Table of mean nearest-neighbour distance, density and band gap for crystals that contain selenium

The table lists the mean nearest-neighbour distance, density and band gap of 9 crystals that contain selenium, calculated with r2SCAN in GPAW. The mean atomic mass is given for reference. It comes from the formula, not from the calculations.

| crystal | mean atomic mass (u) | mean nearest-neighbour distance (Å) | density (g/cm³) | band gap (eV) |
|---|---|---|---|---|
| TeSe (P4/mmm) | 103.29 | 2.859 | 6.1 | 0.000 |
| MgSe (zinc blende) | 51.64 | 2.576 | 3.3 | 3.338 |
| GeSb2Te3Se (Imm2) | 111.13 | 2.768 | 5.8 | 0.000 |
| GeSnSeS3 (Ima2) | 61.08 | 2.476 | 4.5 | 0.358 |
| Ag2Se (P2_12_12_1) | 98.24 | 2.659 | 8.1 | 0.000 |
| NbAu3Te3Se (R3m) | 143.20 | 2.619 | 7.9 | 1.128 |
| GaInCdSe4 (I-4) | 87.55 | 2.486 | 5.3 | 1.654 |
| Li2HgSiTeSe3 (Cm) | 75.88 | 2.429 | 4.9 | 1.270 |
| Sn2TeSe (R-3m) | 111.00 | 3.060 | 6.2 | 0.000 |

As a rule, the band gap is smaller for the crystals whose mean nearest-neighbour distance is larger. The tendency does not hold for MgSe and GeSnSeS3. Although MgSe has the larger mean nearest-neighbour distance, 2.576 Å against 2.476 Å, its band gap of 3.338 eV is larger than the 0.358 eV of GeSnSeS3.